## Calculated values of density of states near the Fermi level and maximum atomic spin moment for films with (10-10) faces

This table gives the density of states near the Fermi level and maximum atomic spin moment of 6 films with (10-10) faces. All values were calculated with LDA using GPAW 26.7.0. Before these calculations, I relaxed all structures with PBE.

| crystal | crystal structure | film | DOS within 0.2 eV of the Fermi level (states/eV per atom) | max. spin moment of an atom (μB) |
|---|---|---|---|---|
| FeSe(10-10) | wurtzite | 13.5 Å | 1.225 | 2.7 |
| Fe3Si2Pb(10-10) | – | 7 Å, Pb at the surface | 1.160 | 1.6 |
| Fe3Si2Ge(10-10) | – | 7 Å, Ge at the surface | 1.087 | 1.0 |
| FeGe(10-10) | P6/mmm | 15.7 Å | 0.951 | 1.6 |
| VP(10-10) | NiAs type | 10.9 Å | 0.938 | 0.0 |
| TiNb3C2(10-10) | – | 11 Å, Ti at the surface | 0.828 | 0.3 |

- In general, the maximum atomic spin moment is larger where the density of states near the Fermi level is higher, though not in every case.
- For Fe3Si2Ge(10-10) and FeGe(10-10), the trend is reversed: Fe3Si2Ge(10-10) has the higher density of states near the Fermi level of the two (1.087 states/eV per atom and 0.951 states/eV per atom), but the maximum atomic spin moment of Fe3Si2Ge(10-10) (1.0 μB) is smaller than that of FeGe(10-10) (1.6 μB).
- FeGe(10-10) and VP(10-10) have nearly the same density of states near the Fermi level (0.951 states/eV per atom and 0.938 states/eV per atom), but clearly different maximum atomic spin moments (1.6 μB and 0.0 μB).
- Of the crystals in the table, FeSe(10-10) has the highest density of states near the Fermi level (1.225 states/eV per atom) and TiNb3C2(10-10) the lowest (0.828 states/eV per atom).